Listed here are 11 sheets that contain tellurium together with their mean nearest-neighbour distance, ionisation energy and effective electron mass, as calculated in SIESTA 5.4.2 at the LDA level.

```
crystal,form,mean nearest-neighbour distance (Å),ionisation energy (eV),electron mass (mₑ)
Bi2Te3,2 layers,3.085,5.17,0.08
BiSbTe3,single layer,3.041,5.30,0.09
Bi2TeSe2,single layer,2.933,6.12,0.09
GeSnBi4Te8,single layer,3.028,5.15,0.10
BaBi2Te4,single layer,3.160,5.83,0.11
BaSb2Te4,single layer,3.108,5.49,0.11
In4Te2SeS,2 layers,2.650,5.48,0.16
BaIn2Te4,single layer,3.028,5.79,0.29
MoTe4Br,single layer,2.777,5.26,0.33
WTe2,2 layers,2.722,4.84,0.44
Sc2TeSe2,single layer,2.659,5.73,0.67
```

No clear trend links the mean nearest-neighbour distance to the ionisation energy among these crystals.